### Table of Young's modulus, longitudinal speed of sound and volume per atom for crystals of space group Pm-3m

The table below contains 8 crystals of space group Pm-3m, together with their Young's modulus, longitudinal speed of sound and volume per atom as calculated in GPAW 26.7.0 with PBE.

| crystal | Young's modulus (GPa) | longitudinal speed of sound (km/s) | volume per atom (Å³) |
|---|---|---|---|
| HfTa3C4 | 540 | 6.60 | 11.5 |
| TaMo3C4 | 442 | 7.45 | 10.6 |
| ScAl3N4 | 439 | 10.90 | 9.4 |
| Lu3TiH8 | 158 | 4.71 | 9.6 |
| Ca3CO | 120 | 7.05 | 18.7 |
| Mg3ZnSe4 | 98 | 5.02 | 20.5 |
| Na4ClF3 | 55 | 5.23 | 16.1 |
| Na4Br3F | 32 | 3.61 | 24.7 |

The volume per atom is largest for Na4Br3F, at 24.7 Å³, and smallest for ScAl3N4, at 9.4 Å³. The table shows a tendency for the volume per atom to be smaller in crystals whose Young's modulus is higher. An exception is found in HfTa3C4 and ScAl3N4: although the Young's modulus of HfTa3C4 is higher (540 GPa against 439 GPa), its volume per atom is larger than that of ScAl3N4 (11.5 Å³ against 9.4 Å³).